# Point defects in crystals that contain molybdenum: defect formation energy, maximum shift of a host atom and outward shift of the neighbours

This memo covers 10 point defects in crystals that contain molybdenum. For each, defect formation energy, maximum shift of a host atom and outward shift of the neighbours were calculated with PET-OMat-S+D3(BJ), using UPET 0.3.1.

| crystal | crystal structure | defect | defect formation energy (eV) | max. shift of a host atom (Å) | mean outward shift of neighbours (Å) |
|---|---|---|---|---|---|
| MoSe2 | P6_3/mmc | Mo vacancy, cell of 23 atoms | 4.895 | 0.050 | −0.05 |
| Mo2SeS3 | P3m1 | Mo vacancy (next to 3 S and 3 Se), cell of 23 atoms | 5.542 | 0.140 | −0.04 |
| W2Mo2Se3S5 | P3m1 | S vacancy (site 4 of 5), cell of 35 atoms | 3.777 | 0.060 | −0.03 |
| WMoSe2S2 | P3m1 | W vacancy, cell of 23 atoms | 4.958 | 0.203 | −0.03 |
| W3MoSe3S5 | Cm | S vacancy (site 3 of 5), cell of 23 atoms | 3.648 | 0.049 | −0.03 |
| W2MoSe2S4 | Cm | S vacancy (site 1 of 4), cell of 26 atoms | 3.476 | 0.078 | −0.01 |
| WMoS4 | R3m | W-on-Mo antisite, cell of 24 atoms | 0.185 | 0.005 | 0.00 |
| W2Mo2Se5S3 | P3m1 | W-on-Mo antisite (next to 3 S and 3 Se), cell of 36 atoms | 0.295 | 0.008 | 0.00 |
| Mo4Te3S5 | P3m1 | Te vacancy (site 1 of 3), cell of 35 atoms | 2.103 | 0.029 | 0.00 |
| WMoTeS3 | P3m1 | Te-on-Mo antisite, cell of 24 atoms | 4.450 | 0.274 | 0.22 |

The outward shift of the neighbours ranges from −0.05 Å for the Mo vacancy in MoSe2 to 0.22 Å for the Te-on-Mo antisite in WMoTeS3. Sorting by outward shift of the neighbours roughly reverses the order by defect formation energy. A larger outward shift of the neighbours mostly means a lower defect formation energy. The trend fails for the Te-on-Mo antisite in WMoTeS3 and the S vacancy in W2MoSe2S4. Of the two, the Te-on-Mo antisite in WMoTeS3 has the larger outward shift of the neighbours, at 0.22 Å against −0.01 Å. Yet its defect formation energy of 4.450 eV is higher than the 3.476 eV of the S vacancy in W2MoSe2S4. Mean outward shift of the neighbours: −0.03 Å for the 7 crystals that contain selenium, 0.07 Å for the rest. Note on defects: neutral charge, with atoms exchanged with the pure elements.